For 11 films that contain oxygen, we calculated the band gap, ionisation energy and electron affinity using PBE+D3 as implemented in SIESTA, and the results are collected here. All structures had been relaxed with PBEsol before these calculations.

<table>
<tr><th>crystal</th><th>crystal structure</th><th>film</th><th>band gap (eV)</th><th>ionisation energy (eV)</th><th>electron affinity (eV)</th></tr>
<tr><td>Mg4CdO5(010)</td><td>Immm</td><td>8.7 Å</td><td>2.284</td><td>4.772</td><td>2.5</td></tr>
<tr><td>MgZn2CdO4(11-20)</td><td>P3m1</td><td>8.3 Å</td><td>1.451</td><td>5.539</td><td>4.1</td></tr>
<tr><td>ZnHgO2(11-20)</td><td>P3m1</td><td>10.0 Å</td><td>0.776</td><td>5.863</td><td>5.1</td></tr>
<tr><td>MgSiO3(001)</td><td>C2/c</td><td>9.8 Å</td><td>3.071</td><td>6.046</td><td>3.0</td></tr>
<tr><td>LaAlO3(11-20)</td><td>R-3c</td><td>8.0 Å</td><td>3.866</td><td>6.134</td><td>2.3</td></tr>
<tr><td>LaBO3(010)</td><td>Pnma</td><td>7.6 Å</td><td>3.654</td><td>6.136</td><td>2.5</td></tr>
<tr><td>ZnSnO3(0001)</td><td>R-3</td><td>4.7 Å</td><td>2.778</td><td>6.555</td><td>3.8</td></tr>
<tr><td>SbPO4(010)</td><td>P2_1/m</td><td>7.3 Å</td><td>3.857</td><td>6.860</td><td>3.0</td></tr>
<tr><td>Al2O3(100)</td><td>C2/m</td><td>11.5 Å</td><td>4.422</td><td>6.968</td><td>2.5</td></tr>
<tr><td>Ga2O3(100)</td><td>C2/m</td><td>11.9 Å</td><td>2.193</td><td>6.986</td><td>4.8</td></tr>
<tr><td>SiGeO4(001)</td><td>P-42_1m</td><td>5.6 Å</td><td>2.726</td><td>7.938</td><td>5.2</td></tr>
</table>

Al2O3(100) shows the largest band gap in the table, at 4.422 eV, while ZnHgO2(11-20) shows the smallest, at 0.776 eV. As a general tendency, the band gap is smaller in crystals whose electron affinity is larger. For SiGeO4(001) and MgZn2CdO4(11-20) the pattern is reversed: SiGeO4(001) leads in electron affinity (5.2 eV against 4.1 eV), yet its band gap is larger (2.726 eV against 1.451 eV).